All values below come from AM05 calculations in VASP and give the density, elastic constant C11 and Poisson's ratio of 8 crystals of space group Pm-3m.

```
crystal  density (g/cm³)  C11 (GPa)  Poisson's ratio
Bi                10.316     133.20            0.348
La3SnO             7.360     135.37            0.280
Sn                 7.053     126.10            0.389
Sb                 7.040     156.44            0.334
La3ZrO             6.925     102.92            0.291
LaB6               4.803     489.06            0.202
BaB6               4.392     396.37            0.156
CaB6               2.469     438.62            0.266
```

Of all entries, CaB6 shows the lowest density, 2.469 g/cm³, and Bi the highest density, 10.316 g/cm³. A higher density mostly goes with a higher Poisson's ratio. Not every pair follows the rule. The density of La3SnO is higher than that of Sb, 7.360 g/cm³ against 7.040 g/cm³, yet its Poisson's ratio, 0.280, is lower than that of Sb, 0.334. The density hardly separates Sn (7.053 g/cm³) from La3ZrO (6.925 g/cm³), yet the Poisson's ratio does: 0.389 for the first, 0.291 for the second.